Crystals that contain silicon: calculated density and mean nearest-neighbour distance

Calculations with PBEsol in GPAW 26.7.0 provided the density and mean nearest-neighbour distance of the 10 crystals that contain silicon listed here.

\begin{tabular}{lrrr}
\hline
crystal & structure & density (g/cm³) & mean nearest-neighbour distance (Å) \\
\hline
Pt4Si3Ge & Pmc2\_1 & 12.734 & 2.4374 \\
HfVSiGe & Pmm2 & 8.673 & 2.6212 \\
Cu2HgSiTe3Se & P1 & 6.506 & 2.4781 \\
V6GaSi & Pm-3 & 6.448 & 2.3644 \\
ScNbSi & Fmmm & 5.349 & 2.6641 \\
Co2NiSi6 & I4/mmm & 5.022 & 2.2987 \\
SiGeC & P3m1 & 4.529 & 2.0136 \\
Si5Ge5Sn2 & Pm & 4.367 & 2.4300 \\
Rb4SiO4 & P-1 & 4.029 & 2.1351 \\
Si5C & Imm2 & 2.595 & 2.0606 \\
\hline
\end{tabular}

The density ranges from 2.595 g/cm³ for Si5C to 12.734 g/cm³ for Pt4Si3Ge. As a tendency, the mean nearest-neighbour distance is larger for the crystals with a higher density. The tendency fails for Pt4Si3Ge and ScNbSi. Although Pt4Si3Ge has the higher density, 12.734 g/cm³ against 5.349 g/cm³, its mean nearest-neighbour distance of 2.4374 Å is smaller than the 2.6641 Å of ScNbSi.